Crystals of two elements: formation energy, volume per atom and density

Calculations with PET-OMat-S in UPET gave the formation energy, volume per atom and density shown here. The set covers 15 crystals of two elements. The mean atomic mass was not computed in these runs. It is set by the composition.

```
crystal    structure  formation energy (eV/atom)  mean atomic mass (u)  volume per atom (Å³)  density (g/cm³)
Si3C          Pmn2_1                      0.1356                 24.07                14.879              2.7
Al2Co         I4/mmm                     -0.4077                 37.63                12.945              4.8
Ti3Zn5        P4/mmm                     -0.1915                 58.81                15.321              6.4
TiGa2         P6/mmm                     -0.2830                 62.44                15.976              6.5
AlAg           P-3m1                     -0.0383                 67.43                17.081              6.6
Co5Pd3         P-6m2                      0.0683                 76.74                12.730             10.0
InCu2    cubic Laves                     -0.0291                 80.64                15.119              8.9
Ge13Sn3           Cm                      0.0352                 81.27                26.259              5.1
Co5Pt           P2/m                     -0.0052                 81.62                11.830             11.5
Sr4As3         I-43d                     -1.0843                 82.18                30.793              4.4
Ge7Sn3          Imm2                      0.0402                 86.45                27.477              5.2
Ca2Pb           Pnma                     -0.5561                 95.79                32.938              4.8
CoSn3       P4_2/mnm                      0.1150                103.77                22.570              7.6
AgPb          P4/nmm                      0.0321                157.53                24.578             10.6
Bi2Te3          R-3m                      0.0606                160.15                35.817              7.4
```

Top of the range in volume per atom: Bi2Te3, 35.817 Å³. Bottom: Co5Pt, 11.830 Å³. A higher mean atomic mass usually goes with a larger volume per atom in this table. Co5Pt goes against this. Its mean atomic mass is higher than that of Ti3Zn5 (81.62 u against 58.81 u). Yet its volume per atom is smaller (11.830 Å³ against 15.321 Å³). One more exception concerns CoSn3 and Sr4As3. The mean atomic mass is 103.77 u for CoSn3 and 82.18 u for Sr4As3, so it is higher for CoSn3. The volume per atom is 22.570 Å³ for CoSn3 and 30.793 Å³ for Sr4As3. So CoSn3 has the smaller volume per atom here as well. InCu2 and Sr4As3 nearly match in mean atomic mass (80.64 u, 82.18 u). In volume per atom they are well apart (15.119 Å³, 30.793 Å³). Mean volume per atom: 15.019 Å³ for the 4 crystals that contain cobalt, 23.294 Å³ for the others.